Here we look at 16 crystals that contain barium. For each one, the table gives the density, maximum zone-centre phonon frequency without LO shift and volume per atom, calculated with SevenNet-l3i5+D3(BJ) using SevenNet.

| crystal | structure | density (g/cm³) | max. phonon at Γ, no LO shift (cm⁻¹) | volume per atom (Å³) |
|---|---|---|---|---|
| BaCl2 | P-62m | 3.9 | 217.65 | 29.27 |
| Ba2HfTiSe6 | Fm-3m | 6.1 | 279.80 | 26.71 |
| BaCdSO | R3m | 5.8 | 312.45 | 21.32 |
| Ba2SnPbF8 | P4mm | 5.8 | 433.37 | 17.81 |
| Ba7CaPb8O24 | Pm-3m | 7.9 | 602.70 | 16.06 |
| Ba2NaTa3O10 | P4/mmm | 6.8 | 913.76 | 15.36 |
| BaSrZr2O6 | Pmm2 | 5.6 | 743.72 | 14.87 |
| BaZrPb2O7 | Imma | 7.7 | 701.31 | 14.79 |
| BaTa2O6 | Pbam | 7.8 | 810.21 | 14.04 |
| Ba3HfTi2O9 | Amm2 | 6.7 | 693.56 | 13.75 |
| Ba2TaGaO6 | Fm-3m | 7.8 | 758.36 | 13.30 |
| BaTi2SnO6 | Imm2 | 5.7 | 762.57 | 13.01 |
| Ba2SrTi3O9 | Pmm2 | 5.7 | 735.59 | 12.71 |
| BaGe2SnO7 | Imma | 6.5 | 891.67 | 11.94 |
| BaAl2SnO6 | R32 | 6.0 | 770.86 | 11.16 |
| BaTiAl2O6 | R32 | 5.2 | 793.60 | 10.75 |

In this table, the density and the maximum zone-centre phonon frequency without LO shift are not related in any clear way.